Surface energy and mean nearest-neighbour distance across films that contain tungsten

What follows is a table of 14 films that contain tungsten, each given with its surface energy and mean nearest-neighbour distance. None of these figures was measured: they come from calculations with PBE, carried out in VASP.

```
crystal        crystal structure    film  surface energy (J/m²)  mean nearest-neighbour distance (Å)
NbW2(001)                 I4/mmm  19.4 Å                   4.33                                 2.74
CrW4(0001)                  R-3m  13.5 Å                   3.69                                 2.62
NbW4(0001)                  R-3m  13.9 Å                   3.39                                 2.67
W5Mo(010)                   Cmmm   6.8 Å                   3.26                                 2.70
HfWC(11-20)                 P3m1   4.7 Å                   2.84                                 2.10
NbW(010)                    Cmmm   6.8 Å                   2.76                                 2.76
Co3W(0001)              P6_3/mmc   6.1 Å                   2.73                                 2.48
TiWN(11-20)                 P3m1   7.5 Å                   2.67                                 2.04
ZrTiW2N2(010)               Amm2   3.5 Å                   2.45                                 2.05
WMoSi4(110)                 C2/m   8.9 Å                   2.16                                 2.56
VWN2(10-10)                P-3m1   4.9 Å                   2.01                                 2.04
WSiN2(11-20)                P3m1   7.2 Å                   1.88                                 1.84
NbWO4(100)                 I-4m2   8.0 Å                   1.22                                 1.95
ZrWN2O2(010)                  Pc  10.2 Å                   0.21                                 1.94
```

- Among these crystals, NbW2(001) has the highest surface energy, at 4.33 J/m², and ZrWN2O2(010) the lowest, at 0.21 J/m².
- There is a general tendency for the surface energy to be higher where the mean nearest-neighbour distance is larger.
- The trend fails for NbW(010) against CrW4(0001): NbW(010) leads in mean nearest-neighbour distance (2.76 Å against 2.62 Å), but its surface energy is lower (2.76 J/m² against 3.69 J/m²).
- Averaged over the 5 crystals that contain nitrogen, the surface energy is 1.84 J/m². For the remainder, the average is 2.93 J/m².